A table of calculated formation energy, volume per atom and density for crystals of two elements

The table lists the formation energy, volume per atom and density of 11 crystals of two elements, calculated with PET-MAD-S 1.6 in UPET. The mean atomic mass was not a result of the calculations but followed from the chemical formula.

<table>
<tr><th>crystal</th><th>mean atomic mass (u)</th><th>formation energy (eV/atom)</th><th>volume per atom (Å³)</th><th>density (g/cm³)</th></tr>
<tr><td>LaB12 (Fm-3m)</td><td>20.7</td><td>−0.2050</td><td>8.41</td><td>4.1</td></tr>
<tr><td>NaAu2 (P6_3/mmc)</td><td>139.0</td><td>−0.3526</td><td>20.39</td><td>11.3</td></tr>
<tr><td>VPd2 (Immm)</td><td>87.9</td><td>−0.2662</td><td>14.09</td><td>10.4</td></tr>
<tr><td>SnC (R-3m)</td><td>65.4</td><td>0.7619</td><td>16.47</td><td>6.6</td></tr>
<tr><td>LiZn5 (P-62m)</td><td>55.6</td><td>−0.1501</td><td>13.80</td><td>6.7</td></tr>
<tr><td>Zr2Ti3 (Cm)</td><td>65.2</td><td>0.0479</td><td>19.96</td><td>5.4</td></tr>
<tr><td>InBr (CsCl type)</td><td>97.4</td><td>−0.8149</td><td>31.46</td><td>5.1</td></tr>
<tr><td>CaMg2 (P6_3/mmc)</td><td>29.6</td><td>−0.1414</td><td>28.73</td><td>1.7</td></tr>
<tr><td>Ge2Sn (C2/m)</td><td>88.0</td><td>0.0360</td><td>26.89</td><td>5.4</td></tr>
<tr><td>NbRh3 (Cu3Au type)</td><td>100.4</td><td>−0.5803</td><td>14.46</td><td>11.5</td></tr>
<tr><td>HfNb (Cm)</td><td>135.7</td><td>0.0710</td><td>20.20</td><td>11.2</td></tr>
</table>

Across the table, the density and the mean atomic mass mostly increased together. Against this tendency, the density of LiZn5 (6.7 g/cm³) exceeded that of InBr (5.1 g/cm³), while the mean atomic mass of LiZn5, at 55.6 u, was lower than that of InBr, at 97.4 u. Despite heavier atoms, InBr was less dense than LiZn5. This was explained by the larger volume per atom of InBr, 31.46 Å³ compared with 13.80 Å³, as density is mean atomic mass over volume per atom. The density ranged from 1.7 g/cm³ for CaMg2 to 11.5 g/cm³ for NbRh3.